**Band gap and volume per atom computed for crystals with the zinc-blende structure**

We used VASP 6.6.1 with revTPSS to calculate the band gap and volume per atom of 8 crystals with the zinc-blende structure, and the table summarizes what came out.

```json
[
  {"crystal": "GeSn", "band gap (eV)": 0.0, "volume per atom (Å³)": 28.922},
  {"crystal": "CdS", "band gap (eV)": 1.2, "volume per atom (Å³)": 25.749},
  {"crystal": "GaP", "band gap (eV)": 1.6, "volume per atom (Å³)": 20.300},
  {"crystal": "SnC", "band gap (eV)": 0.5, "volume per atom (Å³)": 16.223},
  {"crystal": "InN", "band gap (eV)": 0.0, "volume per atom (Å³)": 15.897},
  {"crystal": "GaN", "band gap (eV)": 1.5, "volume per atom (Å³)": 11.510},
  {"crystal": "AlN", "band gap (eV)": 3.2, "volume per atom (Å³)": 10.530},
  {"crystal": "BN", "band gap (eV)": 4.3, "volume per atom (Å³)": 5.926}
]
```

At one end of the range sits GeSn, whose volume per atom is 28.922 Å³, and at the other end sits BN, with 5.926 Å³. There is a general tendency for the volume per atom to be smaller where the band gap is larger. A counterexample is CdS, whose band gap (1.2 eV) is larger than that of InN (0.0 eV) but whose volume per atom (25.749 Å³) is larger than the value for InN (15.897 Å³). The volume per atom grows steadily along BN 5.926 Å³, AlN 10.530 Å³, GaN 11.510 Å³, InN 15.897 Å³, as one element is replaced by the next heavier member of its group. Averaged over the 4 crystals that contain nitrogen, the volume per atom is 10.966 Å³, whereas the remaining crystals average 22.799 Å³.